### The mean nearest-neighbour distance and density of crystals that contain zirconium

I ran MACE-MPA-0 calculations in MACE for 18 crystals that contain zirconium, and the table gives the mean nearest-neighbour distance and density that came out of them. The mean atomic mass is given by the formula and does not depend on the calculations.

<table>
<tr><th>crystal</th><th>structure</th><th>mean nearest-neighbour distance (Å)</th><th>mean atomic mass (u)</th><th>density (g/cm³)</th></tr>
<tr><td>ZrB12</td><td>Fm-3m</td><td>1.7694</td><td>17.00</td><td>3.60</td></tr>
<tr><td>CaZrC4</td><td>P-1</td><td>1.6658</td><td>29.89</td><td>3.80</td></tr>
<tr><td>Mg3Zr2O7</td><td>I4/mmm</td><td>2.0761</td><td>30.61</td><td>3.73</td></tr>
<tr><td>ZrH2</td><td>fluorite</td><td>2.0853</td><td>31.08</td><td>5.55</td></tr>
<tr><td>Ca2ZrTiO6</td><td>Amm2</td><td>2.0117</td><td>31.52</td><td>3.64</td></tr>
<tr><td>ZrVO4</td><td>Pc</td><td>1.9444</td><td>34.36</td><td>5.07</td></tr>
<tr><td>Zr4Cr3N7</td><td>C2/m</td><td>2.1122</td><td>44.21</td><td>6.84</td></tr>
<tr><td>Zr3TiN4</td><td>Pm-3m</td><td>2.2709</td><td>47.20</td><td>6.69</td></tr>
<tr><td>Zr2Hf2NbO10</td><td>R-3m</td><td>2.1829</td><td>52.82</td><td>7.94</td></tr>
<tr><td>Zr2NbN3</td><td>C2/c</td><td>2.2568</td><td>52.90</td><td>7.42</td></tr>
<tr><td>ZrHf3O8</td><td>P4/mmm</td><td>2.2023</td><td>62.89</td><td>9.48</td></tr>
<tr><td>ZrHfNbN3</td><td>P2_1/m</td><td>2.2199</td><td>67.44</td><td>9.53</td></tr>
<tr><td>ZrHfSnPbO6</td><td>F-43m</td><td>2.2498</td><td>69.16</td><td>7.90</td></tr>
<tr><td>ZrTaC2</td><td>R-3m</td><td>2.2693</td><td>74.05</td><td>10.24</td></tr>
<tr><td>ZrWC2</td><td>Pmm2</td><td>2.2189</td><td>74.77</td><td>10.66</td></tr>
<tr><td>Zr2Fe</td><td>I4/mcm</td><td>2.7136</td><td>79.43</td><td>7.11</td></tr>
<tr><td>ZrWSi2</td><td>Pmc2_1</td><td>2.5068</td><td>82.81</td><td>8.70</td></tr>
<tr><td>ZrNb3</td><td>Cmmm</td><td>2.7895</td><td>92.49</td><td>7.94</td></tr>
</table>

On the whole, the mean nearest-neighbour distance is larger where the mean atomic mass is higher, though not in every case. The tendency does not hold for ZrWC2 and Zr3TiN4. The mean atomic mass of ZrWC2 is 74.77 u and that of Zr3TiN4 is 47.20 u, but the mean nearest-neighbour distance of ZrWC2, 2.2189 Å, is smaller than the 2.2709 Å of Zr3TiN4. I find the largest mean nearest-neighbour distance for ZrNb3, 2.7895 Å, and the smallest for CaZrC4, 1.6658 Å. Calculations of this kind do not show whether all of these crystals can be made, and some of them exist only on paper.